The c-axis product of resistivity and mean free path and mean nearest-neighbour distance reported here for 11 crystals of two elements are calculated values. I obtained them with PBEsol, as implemented in VASP 6.6.1, and list them in the table.

| crystal | c-axis product of resistivity and mean free path (×10⁻¹⁶ Ω m²) | mean nearest-neighbour distance (Å) |
|---|---|---|
| InAg (P3m1) | 9.53 | 2.8946 |
| Ag2Bi (R-3m) | 13.37 | 2.8788 |
| TaAu3 (P4/mmm) | 13.59 | 2.8564 |
| Ta3Nb2 (I4/mmm) | 4.68 | 2.8345 |
| AuPt2 (I4/mmm) | 7.07 | 2.7681 |
| LaGa2 (I4_1/amd) | 16.51 | 2.7481 |
| NbMo3 (R-3m) | 7.58 | 2.7365 |
| NiPt (R-3m) | 5.77 | 2.6033 |
| Ag2O (CdI2 type) | 10.01 | 2.2940 |
| Nb2B (CdI2 type) | 14.22 | 2.2427 |
| Ti2N (CdI2 type) | 6.89 | 2.0723 |

At 16.51 ×10⁻¹⁶ Ω m², the c-axis product of resistivity and mean free path of LaGa2 is the largest in the table. The smallest c-axis product of resistivity and mean free path, 4.68 ×10⁻¹⁶ Ω m², belongs to Ta3Nb2. In this table I find no clear relation between the c-axis product of resistivity and mean free path and the mean nearest-neighbour distance.